Values of distance to the site's neighbours, maximum gap near the Fermi level and change in volume per atom are given for 7 point defects in crystals that contain chlorine. They were obtained from GFN1-xTB calculations run in tblite.

\begin{tabular}{lrrrrr}
\hline
crystal & crystal structure & defect & mean distance to neighbours (Å) & max. gap near the Fermi level (eV) & change in volume (\%) \\
\hline
AgCl & rock salt & 25\% Mg & 2.78 & 1.24 & -1.60 \\
Ag4Br3Cl & Pm-3m & Li-doped, cell of 32 atoms & 2.76 & 1.62 & -1.38 \\
MgAg6Cl8 & Fm-3m & S-doped, cell of 30 atoms & 2.61 & 1.59 & -1.25 \\
Ag3Br2Cl & P-3m1 & Zn-doped, cell of 24 atoms & 2.90 & 1.17 & 0.43 \\
CuAg3Cl4 & P-43m & Zn-doped, cell of 32 atoms & 2.30 & 1.85 & 0.47 \\
Ag2BrCl & R-3m & 12.5\% Zn, −1.5\% biaxial strain in the (0001) plane & 2.89 & 1.16 & 0.47 \\
CuCl & zinc blende & Br-doped, cell of 32 atoms & 2.52 & 1.78 & 0.94 \\
\hline
\end{tabular}

Extremes of distance to the site's neighbours: maximum 2.90 Å (Zn-doped Ag3Br2Cl), minimum 2.30 Å (Zn-doped CuAg3Cl4). Crystals with a larger distance to the site's neighbours tend to have a smaller maximum gap near the Fermi level.

A deviation: Li-doped Ag4Br3Cl has distance to the site's neighbours 2.76 Å and maximum gap near the Fermi level 1.62 eV, while S-doped MgAg6Cl8 has distance to the site's neighbours 2.61 Å and maximum gap near the Fermi level 1.59 eV. Although the distance to the site's neighbours of Li-doped Ag4Br3Cl is larger, its maximum gap near the Fermi level is larger. AgCl with 25% Mg and Li-doped Ag4Br3Cl have almost the same distance to the site's neighbours (2.78 Å and 2.76 Å) but clearly different maximum gap near the Fermi level (1.24 eV and 1.62 eV).